Crystals that contain copper: volume per atom and bulk modulus

Unnamed-code calculations at the r2SCAN level were carried out for 18 crystals that contain copper, and the resulting volume per atom and bulk modulus are tabulated below.

```
crystal          structure  volume per atom (Å³)  bulk modulus (GPa)
FeCu3Se2S2            Cmm2                  20.0                39.3
CdCu2SiTe4            Aem2                  28.3                49.3
Li4CuAg3S4           I-42m                  17.1                60.3
ZnGa2CdCu2S6            P1                  19.8                77.4
Cu2ZnSnS4            I-42m                  19.8                77.5
Cu2PbS2             I4/mmm                  17.9                78.6
YScCu2              P4/mmm                  18.9                83.0
Cu2SiSnP4              I-4                  19.3                90.4
YInCu2             Heusler                  17.9                94.0
AlCuAg        half-Heusler                  16.8                96.3
CuPdSn2              P-3m1                  19.3               102.5
CaCu5               P6/mmm                  14.7               103.8
InCuO2            P6_3/mmc                  13.7               140.5
AlCuRh        half-Heusler                  15.0               149.7
AlCuAu2              I-4m2                  15.1               154.0
Ti2CuRu             P4/mmm                  14.3               180.1
AlCuRu2              I-4m2                  13.1               225.4
CuRuW2              I4/mmm                  14.2               284.8
```

Crystals with a larger volume per atom tend to have a lower bulk modulus. Against this trend, the bulk modulus of Cu2SiSnP4 (90.4 GPa) is higher than that of Li4CuAg3S4 (60.3 GPa), even though the volume per atom of Cu2SiSnP4 (19.3 Å³) is larger than that of Li4CuAg3S4 (17.1 Å³). Although Ti2CuRu and CuRuW2 have almost equal volumes per atom, 14.3 Å³ and 14.2 Å³, their bulk moduli are clearly different, at 180.1 GPa and 284.8 GPa. Of all entries, the volume per atom is largest for CdCu2SiTe4 (28.3 Å³) and smallest for AlCuRu2 (13.1 Å³). A mean volume per atom of 13.9 Å³ is found for the 3 crystals that contain ruthenium, compared with 18.2 Å³ for the remainder.